Computed lattice parameter a and density of states near the Fermi level for crystals of space group R3m that contain selenium

This table gives calculated lattice parameter a and density of states near the Fermi level for 10 crystals of space group R3m that contain selenium. The calculations used r2SCAN+rVV10 and were run in VASP 6.6.1. Mean atomic masses were taken from the formulas rather than calculated.

| crystal | mean atomic mass (u) | a (Å) | DOS within 0.2 eV of the Fermi level (states/eV per atom) |
|---|---|---|---|
| SnPbSe3 | 112.6 | 3.960 | 0.2 |
| TaSe2 | 113.0 | 3.457 | 0.8 |
| TiSe2 | 68.6 | 3.487 | 0.5 |
| Ga2TeSe2 | 85.0 | 3.767 | 0.3 |
| SnTeSe | 108.4 | 4.024 | 0.5 |
| ReSeS | 99.1 | 3.219 | 0.9 |
| GaSbTe2Se | 105.1 | 4.065 | 0.1 |
| SnBiSbSe4 | 109.3 | 4.105 | 0.3 |
| PdPtSe2 | 114.9 | 3.746 | 0.5 |
| NbSe2 | 83.6 | 3.465 | 0.9 |

Where the density of states near the Fermi level is higher, the lattice parameter a is usually smaller. Compare SnTeSe and Ga2TeSe2. The density of states near the Fermi level is 0.5 states/eV per atom for SnTeSe and 0.3 states/eV per atom for Ga2TeSe2, so SnTeSe has the higher density of states near the Fermi level. Still, its lattice parameter a of 4.024 Å is larger than the 3.767 Å of Ga2TeSe2.